Band gap and formation energy of crystals that contain selenium

Each row is one of 10 crystals that contain selenium, and the columns give its band gap and formation energy as calculated with r2SCAN using GPAW 26.7.0.

\begin{tabular}{lrrr}
\hline
crystal & structure & band gap (eV) & formation energy (eV/atom) \\
\hline
Mg2SeS & Cm & 3.61 & -1.5693 \\
Mg4Cd4Te5Se3 & Pm & 1.65 & -0.9065 \\
Zn3TeSeS & Imm2 & 1.62 & -0.7698 \\
Pb3TeSe2 & C2/m & 0.73 & -0.6046 \\
Cd3HgTe3Se & Cm & 0.49 & -0.5032 \\
Ge2Bi2Se5 & Cm & 0.47 & -0.2682 \\
Hg2Pb2TeSe3 & Fmm2 & 0.38 & -0.2910 \\
Cu2HgSnSe4 & I-4 & 0.00 & -0.3378 \\
Cd4Te3Se & C2/m & 0.00 & -0.4446 \\
Cs4Si3Se3 & Fmm2 & 0.00 & -0.6057 \\
\hline
\end{tabular}

Compare the band gap and formation energy columns: a larger band gap tends to go with a lower formation energy. Cd4Te3Se and Ge2Bi2Se5 break the rule: Ge2Bi2Se5 has a larger band gap (0.47 eV against 0.00 eV) and still a higher formation energy (-0.2682 eV/atom against -0.4446 eV/atom). Among these crystals, Mg2SeS has the lowest formation energy (-1.5693 eV/atom) and Ge2Bi2Se5 the highest (-0.2682 eV/atom). Averaged over the 3 crystals that contain mercury, the formation energy is -0.3773 eV/atom. The remaining crystals average -0.7384 eV/atom.